Below are density of states near the Fermi level, formation energy and lattice parameter a of 6 crystals of space group P6_422, all computed with r2SCAN in VASP.

```
crystal  DOS within 0.2 eV of the Fermi level (states/eV per atom)  formation energy (eV/atom)  a (Å)
TaIr2                                                        0.894                      -0.442   4.87
TaSi2                                                        0.327                      -0.448   4.78
TaAg2                                                        0.555                       0.594   4.93
NbSi2                                                        0.351                      -0.534   4.79
TaRu2                                                        1.161                      -0.048   4.83
TaAl2                                                        0.580                      -0.078   4.99
```

Of all entries, TaAl2 has the largest lattice parameter a (4.99 Å) and TaSi2 the smallest (4.78 Å). Crystals with a higher formation energy mostly have a larger lattice parameter a as well. Compare TaSi2 with NbSi2. With -0.448 eV/atom, TaSi2 has the higher formation energy (against -0.534 eV/atom), yet its lattice parameter a of 4.78 Å is smaller than the 4.79 Å of NbSi2.